## Computed work function and net spin moment per atom of films with (001) faces

For 10 films with (001) faces, we calculated the work function and net spin moment per atom with RPBE in VASP 6.6.1, and the results are collected below. The crystal structures were relaxed beforehand with PBE.

```
crystal       crystal structure                     film  work function (eV)  net moment per atom (μB)
CoCu2(001)               I4/mmm                   11.2 Å                 4.4                     0.553
Fe2Au3(001)                   –  10 Å, Fe at the surface                 4.0                     1.252
Mn3AsP2(001)                  –   9 Å, As at the surface                 4.7                     0.962
Mn3SbP2(001)                  –   9 Å, Sb at the surface                 4.6                     1.070
VO2(001)               P4_2/mnm                    7.1 Å                 4.7                     0.200
TaVWSi6(001)                  –   13 Å, V at the surface                 4.2                     0.110
Mn3BP2(001)                   –    9 Å, B at the surface                 4.4                     0.733
MnP(001)                      –    9 Å, P at the surface                 4.8                     0.919
Ni3Pt(001)                 C2/c                    7.3 Å                 4.9                     0.629
Ag3Ir2(001)                   –  10 Å, Ir at the surface                 5.4                     0.506
```

The net spin moment per atom is largest for Fe2Au3(001) and smallest for TaVWSi6(001), at 1.252 μB and 0.110 μB respectively. Set against each other, the work function and the net spin moment per atom of these crystals show no clear connection.